Calculated density and mean nearest-neighbour distance for crystals that contain indium

Entries: 10 crystals that contain indium. Columns: density and mean nearest-neighbour distance, as calculated with GFN1-xTB in tblite. The mean atomic mass is not a calculated result. It follows from the formula.

```
crystal            mean atomic mass (u)  density (g/cm³)  mean nearest-neighbour distance (Å)
ScAl4Ga2InP8 (Pm)                    41            3.086                               2.3833
GaIn2BN4 (Pm)                        46            5.782                               1.8334
Al2InAsP2 (I-4m2)                    51            3.700                               2.4148
Ga3InP4 (R3m)                        56            4.016                               2.4404
AlGa2InAsP3 (Pm)                     56            4.048                               2.4192
Al2In2AsP3 (P3m1)                    56            3.941                               2.4600
Ga3In2P5 (C2)                        59            4.172                               2.4453
In5As3P2 (Cm)                        86            5.216                               2.5984
In4SbAsP2 (P-4m2)                    90            5.201                               2.6219
In7Sb2As4P (R3m)                     98            5.522                               2.6475
```

As a rule, though not without exceptions, a crystal with a higher mean atomic mass also has a larger mean nearest-neighbour distance. Not every pair follows this. For GaIn2BN4 the mean atomic mass is 46 u, for ScAl4Ga2InP8 it is 41 u, yet the mean nearest-neighbour distance of GaIn2BN4, at 1.8334 Å, is smaller than the 2.3833 Å of ScAl4Ga2InP8.